**Point defects in crystals that contain niobium: density of states near the Fermi level and maximum atomic spin moment**

Using PBEsol as implemented in SIESTA, the density of states near the Fermi level and maximum atomic spin moment of 7 point defects in crystals that contain niobium were calculated. The results are shown below. The calculations start from structures that had been relaxed beforehand with r2SCAN.

| crystal | crystal structure | defect | DOS within 0.4 eV of the Fermi level (states/eV per atom) | max. spin moment of an atom (μB) |
|---|---|---|---|---|
| TiNbRu2O8 | Cmmm | O vacancy (next to 1 Nb, 1 Ru and 1 Ti), cell of 23 atoms | 0.54 | 1.6 |
| Nb4VSe8 | P6_3/mmc | I-doped, cell of 26 atoms | 0.36 | 2.0 |
| Ba2NbFeO6 | P4/mmm | 4.17% Cl | 0.22 | 3.6 |
| NbCrO4 | I-4m2 | 12.5% N | 0.34 | 2.4 |
| TaNbV2O8 | Cmm2 | O vacancy (site 1 of 4), cell of 23 atoms | 0.40 | 2.2 |
| NbAlCo2 | Heusler | H interstitial, cell of 33 atoms | 0.61 | 0.9 |
| NbV3O8 | Cmmm | O interstitial, cell of 25 atoms | 0.36 | 1.4 |

At 3.6 μB, the maximum atomic spin moment of Ba2NbFeO6 with 4.17% Cl is the largest listed here. The smallest value, 0.9 μB, is that of the H interstitial in NbAlCo2. The density of states near the Fermi level and the maximum atomic spin moment tend to move in opposite directions: a higher density of states near the Fermi level usually comes with a smaller maximum atomic spin moment. The O vacancy in TaNbV2O8 goes against this trend. Its density of states near the Fermi level is higher than that of the O interstitial in NbV3O8, 0.40 states/eV per atom against 0.36 states/eV per atom. Yet its maximum atomic spin moment is larger, 2.2 μB against 1.4 μB.